## Maximum shift of a host atom, density of states near the Fermi level, outward shift of the neighbours and defect formation energy for point defects in crystals that contain carbon, as calculated

For 14 point defects in crystals that contain carbon, the table gives the maximum shift of a host atom, density of states near the Fermi level, outward shift of the neighbours and defect formation energy. These are calculated values, obtained with PBEsol in VASP.

| crystal | crystal structure | defect | max. shift of a host atom (Å) | DOS within 0.4 eV of the Fermi level (states/eV per atom) | mean outward shift of neighbours (Å) | defect formation energy (eV) |
|---|---|---|---|---|---|---|
| Ti8C5 | R-3m | C vacancy (site 3 of 3), cell of 25 atoms | 0.068 | 0.57 | 0.06 | 2.052 |
| ScNbInC | P-6m2 | C vacancy, cell of 31 atoms | 0.064 | 0.48 | 0.05 | 2.882 |
| Ta6CN2 | P312 | N vacancy (site 2 of 2), cell of 26 atoms | 0.033 | 0.38 | 0.01 | 3.921 |
| Ti3SiC2 | P6_3/mmc | C vacancy, cell of 47 atoms | 0.067 | 0.34 | 0.06 | 2.320 |
| Zr2CS | P6_3/mmc | C vacancy, cell of 31 atoms | 0.074 | 0.33 | 0.07 | 3.050 |
| Ta2Si3C5 | R3m | C vacancy (site 2 of 5), cell of 39 atoms | 0.374 | 0.30 | −0.04 | 0.938 |
| Ti5CN4 | C2/m | Ti vacancy (next to 6 N), cell of 29 atoms | 0.114 | 0.30 | 0.08 | 3.981 |
| Si3Ge2Sn2C3 | R3m | Sn vacancy (4-fold site), cell of 29 atoms | 0.454 | 0.28 | 0.16 | 5.472 |
| Ta2NbC3 | I4/mmm | Nb vacancy, cell of 29 atoms | 0.115 | 0.27 | 0.02 | 4.298 |
| Hf5CN4 | I4/m | Hf vacancy (next to 2 C and 4 N), cell of 29 atoms | 0.124 | 0.23 | 0.09 | 3.816 |
| Si5GeC4 | Cm | Si vacancy (site 3 of 5), cell of 29 atoms | 0.363 | 0.21 | 0.27 | 4.966 |
| HfTiCN | R3m | Hf vacancy, cell of 27 atoms | 0.101 | 0.20 | 0.08 | 5.786 |
| Hf2CN | P4/mmm | Hf vacancy (next to 2 C and 4 N), cell of 31 atoms | 0.105 | 0.18 | 0.10 | 4.931 |
| Si4GeC3 | Pm | Ge vacancy (site 2 of 2), cell of 31 atoms | 0.443 | 0.14 | −0.29 | 0.018 |

The maximum shift of a host atom is largest for the Sn vacancy in Si3Ge2Sn2C3, at 0.454 Å, and smallest for the N vacancy in Ta6CN2, at 0.033 Å. In most of the table, the maximum shift of a host atom falls as the density of states near the Fermi level rises, so that a higher density of states near the Fermi level tends to come with a smaller maximum shift of a host atom. The C vacancy in Ta2Si3C5 and the Hf vacancy in HfTiCN go against this. Although the C vacancy in Ta2Si3C5 has the higher density of states near the Fermi level of the two (0.30 states/eV per atom and 0.20 states/eV per atom), its maximum shift of a host atom of 0.374 Å is larger than the 0.101 Å of the Hf vacancy in HfTiCN. The 3 crystals that contain germanium have a mean maximum shift of a host atom of 0.420 Å, the others one of 0.113 Å.

Each defect is neutral, and its energy assumes that atoms are exchanged with the pure elements.